This table covers 9 crystals of three elements. For each of them it gives the elastic constant C33, density and mean nearest-neighbour distance. The values come from optB88-vdW calculations run in CP2K.

\begin{tabular}{lrrr}
\hline
crystal & C33 (GPa) & density (g/cm³) & mean nearest-neighbour distance (Å) \\
\hline
GeIBr (P3m1) & 24 & 4.621 & 2.937 \\
HfTiC2 (P4/mmm) & 510 & 9.073 & 2.249 \\
Y2Ge2Te5 (P-3m1) & 47 & 5.515 & 3.026 \\
InBSb2 (R3m) & 109 & 5.564 & 2.473 \\
K2PtH4 (I4/mmm) & 38 & 3.684 & 1.995 \\
ReSnS4 (P-6m2) & 49 & 5.774 & 2.531 \\
Rb2PtH4 (I4/mmm) & 34 & 4.258 & 2.039 \\
AgBiO2 (R-3m) & 180 & 7.489 & 2.178 \\
Al2Ge2Te5 (P-3m1) & 43 & 5.399 & 2.902 \\
\hline
\end{tabular}

Where the elastic constant C33 is higher, the density is mostly higher too. K2PtH4 does not fit this pattern when set beside GeIBr. Its elastic constant C33 is higher, 38 GPa against 24 GPa. Its density is lower, 3.684 g/cm³ against 4.621 g/cm³. The elastic constant C33 ranges from 24 GPa for GeIBr to 510 GPa for HfTiC2.